The table lists the work function and density of states near the Fermi level of 9 films with (11-20) faces. All values were calculated with PBEsol in GPAW. The structures used here come from an earlier relaxation with PBE.

| crystal | crystal structure | film | work function (eV) | DOS within 0.2 eV of the Fermi level (states/eV per atom) |
|---|---|---|---|---|
| CoPt(11-20) | R-3m | 4.1 Å | 5.06 | 1.6 |
| AlCo(11-20) | R-3m | 6.8 Å | 4.22 | 1.1 |
| Cu2Pt(11-20) | CdI2 type | 4.0 Å | 4.85 | 0.8 |
| YGa2(11-20) | P6/mmm | 12.7 Å | 4.34 | 0.6 |
| TiBeB(11-20) | P-6m2 | 9.8 Å | 4.34 | 0.6 |
| Al(11-20) | hcp | 4.3 Å | 4.20 | 0.4 |
| AlCu(11-20) | WC type | 5.6 Å | 4.12 | 0.4 |
| CdHg(11-20) | R-3m | 7.1 Å | 4.18 | 0.3 |
| Cu(11-20) | hcp | 6.4 Å | 4.20 | 0.3 |

AlCo(11-20) and Al(11-20) have nearly the same work function, 4.22 eV and 4.20 eV. Their density of states near the Fermi level differs clearly, 1.1 states/eV per atom against 0.4 states/eV per atom. In most cases, a larger work function goes with a higher density of states near the Fermi level. Compare Cu(11-20) with AlCu(11-20). The work function is larger for Cu(11-20) (4.20 eV) than for AlCu(11-20) (4.12 eV). Still, the density of states near the Fermi level of Cu(11-20) is lower, at 0.3 states/eV per atom against 0.4 states/eV per atom.